The rows hold 7 crystals of space group P4_2/mcm that contain oxygen. Their lattice parameter c and volume per atom are calculated values, obtained with r2SCAN in VASP. Mean atomic mass comes from the formula alone, not from the calculations.

```
crystal    c (Å)  volume per atom (Å³)  mean atomic mass (u)
Bi2O3      5.650                16.863                 93.19
Y2O3       5.582                15.953                 45.16
Sb2O3      5.365                14.648                 58.30
Sc2O3      5.243                13.195                 27.58
As2O3      5.117                12.502                 39.57
P2O3       4.883                10.843                 21.99
LaAl2BiO6  7.622                10.795                 49.78
```

Lattice parameter c and mean atomic mass go together, as a rule. A larger lattice parameter c mostly comes with a higher mean atomic mass. Y2O3 and Sb2O3 go against this. Y2O3 has the larger lattice parameter c (5.582 Å against 5.365 Å) but the lower mean atomic mass (45.16 u against 58.30 u). The lattice parameter c of Bi2O3 is 5.650 Å, that of Y2O3 is 5.582 Å, nearly the same. The mean atomic mass is 93.19 u for Bi2O3 but 45.16 u for Y2O3.